For 12 crystals that contain tungsten, the densities of states near the Fermi level were computed with GPAW using r2SCAN. The values are collected in the table below. As for the mean atomic mass, it follows from the formula alone and is not a product of the calculations.

| crystal | mean atomic mass (u) | DOS within 0.2 eV of the Fermi level (states/eV per atom) |
|---|---|---|
| VW3MoC4N (Cm) | 76.05 | 0.151 |
| NbW3 (Ama2) | 161.11 | 0.629 |
| Al2W (Cmmm) | 79.27 | 0.582 |
| CsSrNbWO6 (F-43m) | 59.33 | 0.246 |
| WMo (Cmm2) | 139.90 | 0.510 |
| WN (rock salt) | 98.92 | 0.642 |
| W2MoSi6 (C2/m) | 70.24 | 0.070 |
| Ti2Cu5AgW2 (P4mm) | 88.90 | 0.419 |
| NbWSi4 (Cmmm) | 64.85 | 0.244 |
| TaRuW (Amm2) | 155.29 | 0.780 |
| WC (P6_3mc) | 97.93 | 0.394 |
| WSiGe (Cm) | 94.85 | 0.107 |

The table shows a general tendency for the density of states near the Fermi level to rise with the mean atomic mass, even if individual crystals depart from it. Counter to this trend, the mean atomic mass of WC (97.93 u) is higher than that of Al2W (79.27 u), and yet the density of states near the Fermi level of WC (0.394 states/eV per atom) is lower than that of Al2W (0.582 states/eV per atom). The 3 crystals that contain silicon have a mean density of states near the Fermi level of 0.140 states/eV per atom, compared with 0.484 states/eV per atom for the rest. No crystal in the table exceeds TaRuW in density of states near the Fermi level (0.780 states/eV per atom), and none falls below W2MoSi6 (0.070 states/eV per atom).